**Results for crystals of two elements: band gap, formation energy and volume per atom**

The table below lists the band gap, formation energy and volume per atom of 7 crystals of two elements, calculated with rVV10 in the unnamed code. Note on the mean atomic mass: it follows from the composition and is not an output of the calculations.

```
crystal  structure  band gap (eV)  formation energy (eV/atom)  mean atomic mass (u)  volume per atom (Å³)
ReTe2    CdI2 type           0.00                        0.35                   147                 26.71
MoTe2    CdI2 type           0.00                       −0.01                   117                 26.58
ZrSe2       Pca2_1           0.65                       −1.20                    83                 24.03
AuO2         Fd-3m           0.00                        0.22                    76                 16.87
WO2       fluorite           0.00                       −1.59                    72                 10.26
MoO3        P2_1/m           1.87                       −2.09                    36                 12.92
TiC           P3m1           0.00                        0.23                    30                 11.45
```

ReTe2 tops the table for formation energy with 0.35 eV/atom, while MoO3 comes last with −2.09 eV/atom. On the whole, the band gap tends to fall as the formation energy rises.

For ZrSe2 and WO2 the pattern is reversed: ZrSe2 has the higher formation energy (−1.20 eV/atom vs −1.59 eV/atom) but the larger band gap (0.65 eV vs 0.00 eV). The mean formation energy is −1.15 eV/atom among the 3 crystals that contain oxygen and −0.16 eV/atom among the rest.